# A table of ionisation energy and energy above the bulk for sheets that contain zinc

Here we look at 8 sheets that contain zinc. For each of them the table gives the ionisation energy and energy above the bulk, calculated with PBE+D3(BJ) in Quantum ESPRESSO.

```
crystal,form,ionisation energy (eV),energy above the bulk (J/m²)
Mg2ZnCl6,2 layers,7.93,0.21
ZnCd3Cl8,single layer,7.90,0.19
ZnCd2Cl6,single layer,7.91,0.19
ZnCl2,4 layers,7.79,0.22
ZnBi2Se4,2 layers,5.28,0.41
ZnCdBr4,single layer,7.06,0.21
ZnSnBr6,2 layers,7.07,0.21
ZnCdCl4,3 layers,7.82,0.20
```

If we take the 5 crystals that contain chlorine, their mean energy above the bulk is 0.20 J/m². For the remaining crystals it is 0.28 J/m². If we compare the ionisation energy with the energy above the bulk, we see a general tendency for a higher ionisation energy to come with a lower energy above the bulk. We should not read too much into this tendency. For Mg2ZnCl6 the ionisation energy is 7.93 eV and for ZnCd3Cl8 it is 7.90 eV, so Mg2ZnCl6 has the higher ionisation energy. Its energy above the bulk, however, is higher, at 0.21 J/m² against 0.19 J/m².